# Calculated defect formation energy, maximum shift of a host atom and outward shift of the neighbours of ruthenium vacancies in crystals that contain ruthenium

For 9 ruthenium vacancies in crystals that contain ruthenium, the defect formation energy, maximum shift of a host atom and outward shift of the neighbours were calculated with PET-OMat-S, using UPET 0.3.1. The values are given in the table below.

```
crystal     crystal structure                                                                                defect  defect formation energy (eV)  max. shift of a host atom (Å)  mean outward shift of neighbours (Å)
RuSe2                    Pa-3                                                          Ru vacancy, cell of 23 atoms                           0.5                           0.05                                  0.04
ScRuB                   P-62m                                                          Ru vacancy, cell of 26 atoms                           2.1                           0.29                                  0.02
FeRuS4                   P2/m                 Ru vacancy, +1.5% biaxial strain in the (010) plane, cell of 23 atoms                           2.0                           0.07                                  0.01
Al2Ru                    Fddd                                                          Ru vacancy, cell of 23 atoms                           1.0                           0.08                                  0.00
TiAlRu2                P4/mmm                                                          Ru vacancy, cell of 31 atoms                           2.2                           0.03                                  0.00
RuMo                  WC type                                                          Ru vacancy, cell of 35 atoms                           2.7                           0.05                                  0.00
Ru6WMo                  P-6m2                                            Ru vacancy (site 2 of 2), cell of 23 atoms                           2.5                           0.04                                 -0.01
PtRu5                   P-6m2  Ru vacancy (site 2 of 3), +1.5% biaxial strain in the (0001) plane, cell of 23 atoms                           3.0                           0.09                                 -0.03
TiNbAl2Ru4               R-3m                            Ru vacancy (next to 4 Al, 3 Nb and 1 Ti), cell of 31 atoms                           2.3                           0.07                                 -0.04
```

As a rule, the crystals with the higher defect formation energy are those with the smaller outward shift of the neighbours. This does not hold for the Ru vacancy in ScRuB and the Ru vacancy in Al2Ru. The defect formation energy of the Ru vacancy in ScRuB is higher (2.1 eV against 1.0 eV), but its outward shift of the neighbours is larger (0.02 Å against 0.00 Å). The Ru vacancy in RuMo and the Ru vacancy in TiNbAl2Ru4 constitute a further counterexample. The higher defect formation energy is obtained for the Ru vacancy in RuMo, at 2.7 eV compared with 2.3 eV for the Ru vacancy in TiNbAl2Ru4. Nevertheless, the outward shift of the neighbours of the Ru vacancy in RuMo (0.00 Å) is larger than the -0.04 Å calculated for the Ru vacancy in TiNbAl2Ru4. All defects were treated as neutral. Their energies are given for atoms exchanged with the pure elements.